**Results for films that contain silver: ionisation energy and band gap**

We calculated the ionisation energy and band gap of 10 films that contain silver with LDA, using VASP. The values are collected below. Structure relaxation was done earlier, with PBEsol.

```
crystal          crystal structure                    film  ionisation energy (eV)  band gap (eV)
AgAuSe2(010)                     –  8 Å, Ag at the surface                     4.8          0.178
CaAgSb(010)                   Pnma                   9.1 Å                     3.9          0.323
Ag2O(111)                    Pn-3m                  10.9 Å                     5.4          0.393
Ag2SnTe3(100)                 Imm2                   4.6 Å                     5.0          0.612
ZrInAgTe3(010)              P2_1/m                   8.2 Å                     5.2          0.678
CuAgBrCl(11-20)               P3m1                   7.9 Å                     5.8          1.081
LaAgSO(100)                 P4/nmm                   8.1 Å                     4.3          1.167
CuAgS(100)                    Cmcm                   7.8 Å                     5.8          1.451
AgInTe2(11-20)                P3m1                   4.6 Å                     5.6          1.603
AlAgSeS(010)                    Cc                   4.1 Å                     6.3          2.454
```

Sorting by ionisation energy roughly sorts by band gap too: a higher ionisation energy mostly goes with a larger band gap. Ag2O(111) goes against this tendency. Its ionisation energy is higher than that of LaAgSO(100) (5.4 eV against 4.3 eV), yet its band gap is smaller (0.393 eV against 1.167 eV). At the two ends of the ionisation energy range are AlAgSeS(010), with 6.3 eV, and CaAgSb(010), with 3.9 eV.